### Density of states near the Fermi level and lattice parameter a across a set of crystals of the Cu3Au type

Below are the density of states near the Fermi level and lattice parameter a of 7 crystals of the Cu3Au type. All values were calculated with RPBE using GPAW 26.7.0.

| crystal | DOS within 0.2 eV of the Fermi level (states/eV per atom) | a (Å) |
|---|---|---|
| LaBi3 | 0.597 | 5.0720 |
| LaPb3 | 0.708 | 5.0295 |
| ScPd3 | 0.622 | 4.0417 |
| VPd3 | 1.270 | 3.9309 |
| LaPd3 | 0.255 | 4.2779 |
| Fe3Pt | 1.095 | 3.7818 |
| HfRh3 | 0.946 | 3.9783 |

As a rough rule here, the higher the density of states near the Fermi level, the smaller the lattice parameter a. LaBi3 and LaPd3 go against this. The density of states near the Fermi level of LaBi3 is higher (0.597 states/eV per atom versus 0.255 states/eV per atom), but its lattice parameter a, 5.0720 Å, is larger than the 4.2779 Å of LaPd3. For the 3 crystals that contain lanthanum, the lattice parameter a comes to 4.7931 Å on average, against 3.9332 Å for the remaining ones.